## Results for crystals of space group Pmm2 that contain tin: lattice parameter a, lattice parameter b, band gap and density

Listed below are the lattice parameter a, lattice parameter b, band gap and density of 6 crystals of space group Pmm2 that contain tin, each computed at the PBEsol level with the unnamed code. The calculations say nothing about whether each of these crystals can be prepared. Some have only been proposed in theory.

| crystal | a (Å) | b (Å) | band gap (eV) | density (g/cm³) |
|---|---|---|---|---|
| Zr4Ti3SnO16 | 3.14 | 6.728 | 1.945 | 5.181 |
| Zr4TiSn3O16 | 3.19 | 6.789 | 1.875 | 5.790 |
| Ca2ZrSnO6 | 4.06 | 5.682 | 3.224 | 4.705 |
| Sr2ZrSnO6 | 4.11 | 5.775 | 3.663 | 5.824 |
| ZrSnPb2O6 | 4.12 | 5.795 | 2.676 | 8.485 |
| Cu3Ag3Sn2 | 4.47 | 5.798 | 0.000 | 9.670 |

Of the crystals in the table, Sr2ZrSnO6 had the largest band gap (3.663 eV) and Cu3Ag3Sn2 the smallest band gap (0.000 eV). On the whole, the band gap and the lattice parameter b moved in opposite directions: crystals whose band gap was larger mostly had a smaller lattice parameter b. Compared with Cu3Ag3Sn2, Zr4Ti3SnO16 had a larger band gap (1.945 eV against 0.000 eV) but a larger lattice parameter b (6.728 Å against 5.798 Å), contrary to the trend.